Listed here are 15 crystals of three elements with their Debye temperature, elastic constant C12 and longitudinal speed of sound, calculated at the PET-OMat-S level using UPET 0.3.1. I obtained the mean atomic mass from the formula, not from the calculations.

<table>
<tr><th>crystal</th><th>elastic Debye temperature (K)</th><th>mean atomic mass (u)</th><th>C12 (GPa)</th><th>longitudinal speed of sound (km/s)</th></tr>
<tr><td>Li4BrCl3 (R-3m)</td><td>347.19</td><td>26.8</td><td>18</td><td>4.69</td></tr>
<tr><td>TaReW2 (F-43m)</td><td>353.77</td><td>183.7</td><td>183</td><td>4.99</td></tr>
<tr><td>AlInAs2 (P-4m2)</td><td>290.50</td><td>72.9</td><td>23</td><td>4.64</td></tr>
<tr><td>TaNbC2 (P-6)</td><td>490.76</td><td>74.5</td><td>192</td><td>6.34</td></tr>
<tr><td>Li2CuSn (F-43m)</td><td>329.46</td><td>49.0</td><td>44</td><td>4.32</td></tr>
<tr><td>CoRuSi (half-Heusler)</td><td>284.40</td><td>62.7</td><td>146</td><td>5.24</td></tr>
<tr><td>NiPtRu2 (P3m1)</td><td>370.10</td><td>114.0</td><td>178</td><td>5.23</td></tr>
<tr><td>Sc5VN6 (P-3m1)</td><td>868.85</td><td>30.0</td><td>99</td><td>9.50</td></tr>
<tr><td>MnCo4Ni3 (P-4m2)</td><td>473.08</td><td>58.3</td><td>131</td><td>5.73</td></tr>
<tr><td>InAg9Sn2 (P-6m2)</td><td>143.55</td><td>110.3</td><td>75</td><td>3.08</td></tr>
<tr><td>Fe2CoPt5 (I4/mmm)</td><td>330.53</td><td>143.3</td><td>63</td><td>4.32</td></tr>
<tr><td>Ca3GeP (Pm-3m)</td><td>321.47</td><td>44.8</td><td>12</td><td>5.28</td></tr>
<tr><td>AlIn2As3 (P-3m1)</td><td>223.21</td><td>80.2</td><td>44</td><td>3.87</td></tr>
<tr><td>NiAg2Ru (P4/mmm)</td><td>266.17</td><td>93.9</td><td>85</td><td>4.22</td></tr>
<tr><td>Ni7Si2Ge2 (P3m1)</td><td>340.18</td><td>55.7</td><td>183</td><td>5.47</td></tr>
</table>

Among these crystals, the Debye temperature reaches its maximum of 868.85 K for Sc5VN6 and its minimum of 143.55 K for InAg9Sn2. As a tendency, the longitudinal speed of sound and the Debye temperature rise together: the crystals whose longitudinal speed of sound is higher are mostly those whose Debye temperature is higher. The tendency does not hold for CoRuSi and Fe2CoPt5. The longitudinal speed of sound is 5.24 km/s for CoRuSi and 4.32 km/s for Fe2CoPt5, so it is higher for CoRuSi, whereas the Debye temperature of CoRuSi (284.40 K) is lower than that of Fe2CoPt5 (330.53 K). Crystals that contain indium, of which there are 3, average 219.09 K in Debye temperature, while the others average 398.00 K.